Here are change in volume per atom, substitution energy and distance to the site's neighbours for 11 point defects in crystals that contain sulfur. Every value was calculated with PET-OMat-S, using UPET.

| crystal | crystal structure | defect | change in volume (%) | substitution energy (eV) | mean distance to neighbours (Å) |
|---|---|---|---|---|---|
| Co2NiS4 | I4_1/amd | Pb-doped, cell of 28 atoms | 5.76 | 2.244 | 2.6289 |
| Cu2ZnSnS4 | I-4 | Pb-doped, cell of 32 atoms | 3.79 | 1.615 | 2.7717 |
| ZrSiS | P4/nmm | Sb-doped, cell of 24 atoms | 2.53 | 1.262 | 2.7785 |
| S | P3_121 | Bi-doped, cell of 27 atoms | 1.76 | 0.366 | 2.5443 |
| TiS2 | Fd-3m | Hf-doped, cell of 48 atoms | 1.16 | -0.827 | 2.5313 |
| Ga2Ag2TeS3 | C2 | Ge-doped, cell of 32 atoms | 0.60 | 1.491 | 2.4494 |
| ZnAlPS | R3m | Ga-doped, cell of 64 atoms | 0.04 | 0.725 | 2.3661 |
| Na2Cd3S4 | P-43m | Mg-doped, cell of 36 atoms | -1.25 | -0.261 | 2.5218 |
| MgHgS2 | Cm | Cu-doped, cell of 32 atoms | -1.45 | 2.859 | 2.3246 |
| Zr3HfSi4S4 | I4mm | N-doped, cell of 24 atoms | -2.12 | 1.823 | 2.5269 |
| MgZn4Se4S | R3m | B-doped, cell of 30 atoms | -2.19 | 3.423 | 2.0498 |

The largest distance to the site's neighbours in the table belongs to Sb-doped ZrSiS at 2.7785 Å, and the smallest to B-doped MgZn4Se4S at 2.0498 Å. Crystals with a larger change in volume per atom mostly have a larger distance to the site's neighbours as well, though not in every case. Ga-doped ZnAlPS goes against this: its change in volume per atom is larger than that of N-doped Zr3HfSi4S4 (0.04 % against -2.12 %), yet its distance to the site's neighbours is smaller, 2.3661 Å against 2.5269 Å. All defects here are neutral, with energies given for atoms exchanged with the pure elements.